# A computational survey of distance to the site's neighbours, change in volume per atom, density of states near the Fermi level and maximum atomic spin moment in point defects in crystals that contain oxygen

The following table summarizes calculated distance to the site's neighbours, change in volume per atom, density of states near the Fermi level and maximum atomic spin moment for 6 point defects in crystals that contain oxygen. The calculations employed PBEsol as implemented in the unnamed code.

\begin{tabular}{lrrrrrr}
\hline
crystal & crystal structure & defect & mean distance to neighbours (Å) & change in volume (\%) & DOS within 0.4 eV of the Fermi level (states/eV per atom) & max. spin moment of an atom (μB) \\
\hline
VO2 & rutile & 6.25\% F & 2.1038 & 1.371 & 0.5 & 0.930 \\
SrNi4O8 & R-3m & Pt-doped, cell of 26 atoms & 1.9813 & 2.680 & 0.5 & 1.148 \\
Mg2VO4 & spinel & 12.5\% Cl & 2.2526 & 8.562 & 0.4 & 1.311 \\
MoSnO4 & I4\_1md & W-doped, cell of 24 atoms & 1.9694 & 0.710 & 0.3 & 1.316 \\
V3CrO8 & Cmmm & Sc-doped, cell of 24 atoms & 2.0659 & 2.421 & 0.3 & 1.865 \\
MnO2 & rutile & Sn-doped, cell of 24 atoms & 2.0152 & 4.597 & 0.2 & 2.228 \\
\hline
\end{tabular}

Of all entries, Sn-doped MnO2 shows the largest maximum atomic spin moment, 2.228 μB, whereas the maximum atomic spin moment of VO2 with 6.25% F, 0.930 μB, is the smallest. The maximum atomic spin moment generally runs counter to the density of states near the Fermi level, being smaller in crystals whose density of states near the Fermi level is higher.